Outward shift of the neighbours and gap between filled and empty levels in point defects in crystals that contain magnesium

For 9 point defects in crystals that contain magnesium, outward shift of the neighbours and gap between filled and empty levels were calculated with PBEsol, using VASP 6.6.1. The table gives the results.

| crystal | crystal structure | defect | mean outward shift of neighbours (Å) | gap between filled and empty levels (eV) |
|---|---|---|---|---|
| Mg3Zn3Se5O | R3 | Se vacancy (site 2 of 3), cell of 23 atoms | -0.33 | 1.673 |
| Mg5ZnO6 | C2/m | O vacancy (next to 4 Mg and 2 Zn), cell of 23 atoms | -0.03 | 2.126 |
| Mg3ZnO4 | Cmmm | Mg-on-Zn antisite, −1% biaxial strain in the (001) plane, cell of 32 atoms | -0.03 | 3.588 |
| MgGeO3 | R-3 | O vacancy, cell of 39 atoms | 0.00 | 2.641 |
| Mg3Zn5O8 | P3m1 | Zn-on-Mg antisite (site 2 of 3), cell of 48 atoms | 0.01 | 1.208 |
| MgZn3O4 | Pm-3m | Zn-on-Mg antisite, cell of 32 atoms | 0.02 | 1.063 |
| MgZn4SeS4 | R3m | Se-on-S antisite (site 3 of 4), cell of 30 atoms | 0.09 | 1.619 |
| MgZn4CdO6 | P2/m | Cd-on-Zn antisite (site 2 of 2), cell of 24 atoms | 0.11 | 0.453 |
| MgZn2Cd3O6 | P3m1 | Cd-on-Zn antisite (site 1 of 2), cell of 36 atoms | 0.19 | 0.000 |

The Cd-on-Zn antisite in MgZn2Cd3O6 has the largest outward shift of the neighbours in the table, 0.19 Å. The Se vacancy in Mg3Zn3Se5O has the smallest, -0.33 Å. Crystals with a larger outward shift of the neighbours mostly have a smaller gap between filled and empty levels. Against the trend, the O vacancy in MgGeO3 has a larger outward shift of the neighbours than the Se vacancy in Mg3Zn3Se5O, 0.00 Å against -0.33 Å, and a gap between filled and empty levels that is larger, 2.641 eV against 1.673 eV.